# Calculated minimum optical phonon frequency, maximum zone-centre phonon frequency without LO shift and shear modulus of crystals of space group Pm that contain sulfur

For 16 crystals of space group Pm that contain sulfur, minimum optical phonon frequency, maximum zone-centre phonon frequency without LO shift and shear modulus were calculated with SevenNet-l3i5+D3(BJ) using SevenNet. The results are given below.

```json
[
  {"crystal": "Ga4Se3S", "min. optical phonon at Γ (cm⁻¹)": 48.58, "max. phonon at Γ, no LO shift (cm⁻¹)": 298.54, "shear modulus (GPa)": 15.1},
  {"crystal": "Sn4SeS7", "min. optical phonon at Γ (cm⁻¹)": 23.23, "max. phonon at Γ, no LO shift (cm⁻¹)": 331.19, "shear modulus (GPa)": 17.8},
  {"crystal": "In4Se3S", "min. optical phonon at Γ (cm⁻¹)": 31.73, "max. phonon at Γ, no LO shift (cm⁻¹)": 262.46, "shear modulus (GPa)": 12.2},
  {"crystal": "Mo4TeSe6S", "min. optical phonon at Γ (cm⁻¹)": 15.16, "max. phonon at Γ, no LO shift (cm⁻¹)": 387.19, "shear modulus (GPa)": 17.7},
  {"crystal": "Ga8Te3Se3S2", "min. optical phonon at Γ (cm⁻¹)": 14.54, "max. phonon at Γ, no LO shift (cm⁻¹)": 282.07, "shear modulus (GPa)": 10.9},
  {"crystal": "ZrHfSeS5", "min. optical phonon at Γ (cm⁻¹)": 56.96, "max. phonon at Γ, no LO shift (cm⁻¹)": 504.57, "shear modulus (GPa)": 13.8},
  {"crystal": "In8Te3Se3S2", "min. optical phonon at Γ (cm⁻¹)": 16.01, "max. phonon at Γ, no LO shift (cm⁻¹)": 257.63, "shear modulus (GPa)": 10.2},
  {"crystal": "LuNbS6", "min. optical phonon at Γ (cm⁻¹)": 56.94, "max. phonon at Γ, no LO shift (cm⁻¹)": 515.07, "shear modulus (GPa)": 17.4},
  {"crystal": "GaIn3Se3S", "min. optical phonon at Γ (cm⁻¹)": 31.67, "max. phonon at Γ, no LO shift (cm⁻¹)": 280.69, "shear modulus (GPa)": 12.1},
  {"crystal": "ZnHg5S6", "min. optical phonon at Γ (cm⁻¹)": 14.29, "max. phonon at Γ, no LO shift (cm⁻¹)": 301.77, "shear modulus (GPa)": 12.9},
  {"crystal": "TiPtSe2S2", "min. optical phonon at Γ (cm⁻¹)": 45.43, "max. phonon at Γ, no LO shift (cm⁻¹)": 314.74, "shear modulus (GPa)": 21.4},
  {"crystal": "ScTaS6", "min. optical phonon at Γ (cm⁻¹)": 67.73, "max. phonon at Γ, no LO shift (cm⁻¹)": 538.08, "shear modulus (GPa)": 23.9},
  {"crystal": "Hf2PS2Cl", "min. optical phonon at Γ (cm⁻¹)": 68.89, "max. phonon at Γ, no LO shift (cm⁻¹)": 342.70, "shear modulus (GPa)": 20.0},
  {"crystal": "WMo3S8", "min. optical phonon at Γ (cm⁻¹)": 68.46, "max. phonon at Γ, no LO shift (cm⁻¹)": 457.98, "shear modulus (GPa)": 32.4},
  {"crystal": "PtSnSe2S2", "min. optical phonon at Γ (cm⁻¹)": 71.29, "max. phonon at Γ, no LO shift (cm⁻¹)": 284.70, "shear modulus (GPa)": 21.8},
  {"crystal": "GaInSeS", "min. optical phonon at Γ (cm⁻¹)": 15.72, "max. phonon at Γ, no LO shift (cm⁻¹)": 301.59, "shear modulus (GPa)": 12.7}
]
```

WMo3S8 has the highest shear modulus, at 32.4 GPa. In8Te3Se3S2 has the lowest, at 10.2 GPa. Shear modulus and minimum optical phonon frequency tend to move together here. Crystals with a higher shear modulus mostly show a higher minimum optical phonon frequency. Compared with In4Se3S, Mo4TeSe6S has a higher shear modulus (17.7 GPa against 12.2 GPa) but a lower minimum optical phonon frequency (15.16 cm⁻¹ against 31.73 cm⁻¹), contrary to the tendency. The comparison of Sn4SeS7 with ZrHfSeS5 runs against the tendency too: shear modulus is 17.8 GPa for Sn4SeS7 and 13.8 GPa for ZrHfSeS5, so Sn4SeS7 has the higher shear modulus, but minimum optical phonon frequency is 23.23 cm⁻¹ for Sn4SeS7 and 56.96 cm⁻¹ for ZrHfSeS5, which makes it lower for Sn4SeS7. Whether each of these crystals can actually be made is not established by calculations of this kind, and some are known only on paper.